# Log entry, silicon vacancies in crystals that contain carbon: outward shift of the neighbours, maximum shift of a host atom and defect formation energy

This table holds the outward shift of the neighbours, maximum shift of a host atom and defect formation energy for 10 silicon vacancies in crystals that contain carbon. None of it is measured: the numbers were computed with PET-OMat-S, using UPET 0.3.1.

| crystal | crystal structure | defect | mean outward shift of neighbours (Å) | max. shift of a host atom (Å) | defect formation energy (eV) |
|---|---|---|---|---|---|
| SiC | wurtzite | Si vacancy, cell of 47 atoms | 0.162 | 0.168 | 7.178 |
| SiC4 | R-3m | Si vacancy, cell of 69 atoms | -0.127 | 0.281 | 5.693 |
| Si8GeC3 | Cm | Si vacancy (site 4 of 8), cell of 35 atoms | 0.049 | 1.922 | 0.108 |
| Si5PbC6 | Cm | Si vacancy (site 4 of 5), cell of 23 atoms | 0.233 | 1.062 | 5.636 |
| NbSiC2 | P6_3mc | Si vacancy, cell of 31 atoms | 0.255 | 0.299 | 4.175 |
| HfSiC2 | P3m1 | Si vacancy (site 2 of 3), cell of 35 atoms | 0.403 | 0.453 | 6.118 |
| SiSnC2 | P-4m2 | Si vacancy, cell of 31 atoms | 0.349 | 0.352 | 7.312 |
| Si4Ge3C | R3m | Si vacancy (site 3 of 4), cell of 31 atoms | 0.223 | 0.526 | 1.350 |
| TiSi5C6 | P3m1 | Si vacancy (site 2 of 5), cell of 47 atoms | 0.240 | 0.246 | 6.654 |
| SiC7 | P-42m | Si vacancy, −1% biaxial strain in the (001) plane, cell of 31 atoms | -0.018 | 0.074 | 7.109 |

Of all the entries, the Si vacancy in SiSnC2 has the highest defect formation energy, at 7.312 eV, and the Si vacancy in Si8GeC3 has the lowest, at 0.108 eV. If you sort by defect formation energy, you will see the maximum shift of a host atom fall as the defect formation energy rises for most of the crystals, though not for every one. Take the Si vacancy in SiSnC2 (defect formation energy 7.312 eV, maximum shift of a host atom 0.352 Å) and the Si vacancy in TiSi5C6 (defect formation energy 6.654 eV, maximum shift of a host atom 0.246 Å). The first has the higher defect formation energy, but its maximum shift of a host atom is larger, which goes against the trend. The Si vacancy in HfSiC2 and the Si vacancy in NbSiC2 are another exception: the Si vacancy in HfSiC2 has the higher defect formation energy (6.118 eV against 4.175 eV), yet its maximum shift of a host atom is larger (0.453 Å against 0.299 Å). The defect formation energy barely differs between the Si vacancy in SiC4 (5.693 eV) and the Si vacancy in Si5PbC6 (5.636 eV). The maximum shift of a host atom does: 0.281 Å against 1.062 Å. Keep in mind that the defects are neutral and that their energies assume atoms are exchanged with the pure elements.